### A table of computed electron affinity and band gap for sheets that contain selenium

Computed values of the electron affinity and band gap are given for 11 sheets that contain selenium. We used r2SCAN+rVV10 within VASP. Structural relaxation preceded these calculations and used r2SCAN+D3(BJ).

```
crystal             form  electron affinity (eV)  band gap (eV)
GeSnSe4         2 layers                    5.74          0.324
Zr2HfTiSe8  single layer                    5.36          0.427
PtSeS           4 layers                    5.26          0.524
ZrSe3           2 layers                    4.95          0.664
As2Se3          2 layers                    4.43          0.823
HfSe2           2 layers                    5.00          0.899
ZrHf3Se8    single layer                    5.02          0.902
MoSe2           2 layers                    4.02          1.322
Nb2SeS3Br4      3 layers                    4.27          1.476
InSe            3 layers                    3.96          1.706
GaSe            3 layers                    3.74          1.823
```

A larger electron affinity usually goes with a smaller band gap in this set. An exception appears for ZrHf3Se8 and ZrSe3. Their electron affinities are 5.02 eV and 4.95 eV, so the electron affinity of ZrHf3Se8 is larger. Their band gaps are 0.902 eV and 0.664 eV, so the band gap of ZrHf3Se8 is larger. At 5.74 eV, GeSnSe4 shows the largest electron affinity of the set. GaSe shows the smallest, with 3.74 eV.